Listed are 6 aluminium-doped crystals with their distance to the site's neighbours, substitution energy, maximum gap near the Fermi level and maximum atomic spin moment, as calculated by r2SCAN in VASP.

```
crystal	crystal structure	defect	mean distance to neighbours (Å)	substitution energy (eV)	max. gap near the Fermi level (eV)	max. spin moment of an atom (μB)
SiO2	C2/c	Al-doped, cell of 24 atoms	1.73	2.547	6.1	0.194
Si3GeO8	C2	Al-doped, cell of 24 atoms	1.73	2.682	5.2	0.167
Si2GeSnO8	P1	Al-doped, cell of 24 atoms	1.74	2.719	3.5	0.339
SiGe3Sn2N8	Pm	Al-doped, cell of 28 atoms	1.85	-2.776	2.0	0.178
Si3Sn3N8	C2	Al-doped, cell of 28 atoms	1.93	0.278	1.7	0.126
Hf3SnO8	Immm	Al-doped, cell of 24 atoms	1.97	5.178	3.2	0.172
```

If the table is divided, the 3 crystals that contain germanium give a mean distance to the site's neighbours of 1.77 Å, and the others give 1.88 Å. On the whole, the distance to the site's neighbours is smaller where the maximum gap near the Fermi level is larger, although the tendency is not strict. One departure from this is found for Al-doped Hf3SnO8 compared with Al-doped SiGe3Sn2N8. The maximum gap near the Fermi level is larger for Al-doped Hf3SnO8 (3.2 eV against 2.0 eV), but the distance to the site's neighbours is larger (1.97 Å against 1.85 Å). The defects are neutral, and their energies are given for atoms exchanged with the pure elements.